## Density and effective electron mass for a set of crystals that contain scandium

The table lists the density and effective electron mass of 12 crystals that contain scandium, calculated with optB88-vdW in CP2K.

| crystal | density (g/cm³) | electron mass (mₑ) |
|---|---|---|
| Sc2CdS4 (spinel) | 3.481 | 0.25 |
| ScN (P6_3/mmc) | 3.639 | 0.37 |
| ScInAsCl (R3m) | 3.730 | 1.24 |
| ScAlN2 (R-3m) | 4.183 | 0.39 |
| Sc2AlInN4 (P3m1) | 4.291 | 0.30 |
| ScGaN2 (P3m1) | 4.487 | 0.20 |
| ScPbAsI2 (P-6m2) | 4.622 | 1.03 |
| YSc2AlN4 (Pmmm) | 4.680 | 0.27 |
| YScAl2N4 (P2/m) | 4.691 | 0.37 |
| ScInN2 (P3m1) | 5.096 | 0.20 |
| Sc5In2N7 (C2/m) | 5.490 | 0.42 |
| YScGaN3 (Imm2) | 5.573 | 0.38 |

ScPbAsI2 and YScAl2N4 have nearly the same density (4.622 g/cm³ and 4.691 g/cm³) but clearly different values of effective electron mass (1.03 mₑ and 0.37 mₑ). Within this table, the effective electron mass cannot be inferred from the density. The two show no clear trend. For the 9 crystals that contain nitrogen, the mean effective electron mass is 0.32 mₑ. For the remaining crystals it is 0.84 mₑ.

It cannot be concluded from these calculations that all of the crystals can be made. Some have not been realized outside computation.